**Table of densities of states near the Fermi level for crystals of two elements**

GPAW was used with r2SCAN to calculate the densities of states near the Fermi level of the 19 crystals of two elements tabulated below. Before these calculations, all geometries had been optimised using PBE+D3(BJ). Mean atomic masses are included for reference and are derived from the formulae, not from the calculations.

| crystal | structure | mean atomic mass (u) | DOS within 0.2 eV of the Fermi level (states/eV per atom) |
|---|---|---|---|
| TaTe2 | P6_3/mmc | 145 | 0.877 |
| TaTe2 | C2/m | 145 | 0.329 |
| TaSe2 | P6_3/mmc | 113 | 0.775 |
| TaSe2 | C2/m | 113 | 0.394 |
| InSe | P6_3/mmc | 97 | 0.471 |
| InSe | zinc blende | 97 | 0.582 |
| MoSe2 | CdI2 type | 85 | 0.344 |
| ZrSe2 | P6_3/mmc | 83 | 0.120 |
| TaS2 | CdI2 type | 82 | 0.454 |
| TaS2 | P6_3/mmc | 82 | 0.728 |
| GaSe | zinc blende | 74 | 0.733 |
| GaSe | rock salt | 74 | 0.402 |
| WO2 | fluorite | 72 | 1.563 |
| WO2 | rutile | 72 | 0.296 |
| VSe2 | CdI2 type | 70 | 0.423 |
| NbS2 | P6_3/mmc | 52 | 0.843 |
| NbS2 | P6_3mc | 52 | 0.539 |
| GaS | NiAs type | 51 | 0.283 |
| TiS2 | CdI2 type | 37 | 0.101 |

Within this table, density of states near the Fermi level and mean atomic mass show no clear relationship. Moving down the group in the series TaS2 (P6_3/mmc) 0.728 states/eV per atom, TaSe2 (P6_3/mmc) 0.775 states/eV per atom, TaTe2 (P6_3/mmc) 0.877 states/eV per atom, the density of states near the Fermi level goes up with each step.